### Calculated elastic constant C11, volume per atom, density and elastic constant C13 of crystals of space group P-6m2

The table that follows reports the elastic constant C11, volume per atom, density and elastic constant C13 of 18 crystals of space group P-6m2, each calculated with MACE-MPA-0 in MACE 0.3.16.

| crystal | C11 (GPa) | volume per atom (Å³) | density (g/cm³) | C13 (GPa) |
|---|---|---|---|---|
| NbNi6Mo | 347.02 | 12.18 | 9.2 | 147 |
| LiZn7 | 75.53 | 14.70 | 6.6 | 48 |
| Zn3Au | 90.29 | 15.86 | 10.3 | 70 |
| InCuSn2 | 62.91 | 24.44 | 7.1 | 41 |
| VMoP2 | 279.04 | 13.84 | 6.3 | 155 |
| MnMoCS | 198.30 | 12.08 | 6.7 | 88 |
| AgAu2Sn | 66.15 | 22.66 | 11.4 | 62 |
| TiTa8AlC6 | 464.85 | 12.86 | 12.9 | 172 |
| Cu6PtIr | 237.25 | 12.79 | 12.5 | 101 |
| Ga2AgAuO4 | 198.96 | 12.61 | 8.4 | 82 |
| V3Fe3Sn2 | 199.18 | 14.81 | 7.8 | 63 |
| Ti4AlInC2 | 260.35 | 14.54 | 5.1 | 73 |
| TbCdAs | 86.78 | 23.22 | 8.3 | 41 |
| Lu3YZr4Hf8 | 137.71 | 24.23 | 10.3 | 42 |
| Ti12Zn2TlSn | 140.43 | 17.27 | 6.2 | 70 |
| NdFeAuSi3 | 105.70 | 16.53 | 8.1 | 81 |
| NbMo3N4 | 623.39 | 10.24 | 8.9 | 244 |
| Mn6CoMo | 219.06 | 11.52 | 8.7 | 71 |

The elastic constant C11 ranges from 62.91 GPa for InCuSn2 up to 623.39 GPa for NbMo3N4. The elastic constant C11 and the elastic constant C13 largely move together, so a higher elastic constant C11 mostly comes with a higher elastic constant C13. The trend does not hold for V3Fe3Sn2 and NdFeAuSi3. Although the elastic constant C11 of V3Fe3Sn2, 199.18 GPa, is higher than that of NdFeAuSi3, 105.70 GPa, its elastic constant C13 is lower, at 63 GPa against 81 GPa. Another case that runs against the trend involves Ti4AlInC2 and MnMoCS. Although the elastic constant C11 of Ti4AlInC2 is higher (260.35 GPa versus 198.30 GPa), its elastic constant C13 (73 GPa) is lower than that of MnMoCS (88 GPa). Averaged over the 5 crystals that contain molybdenum, the elastic constant C11 is 333.36 GPa, compared with 163.55 GPa for the remaining ones.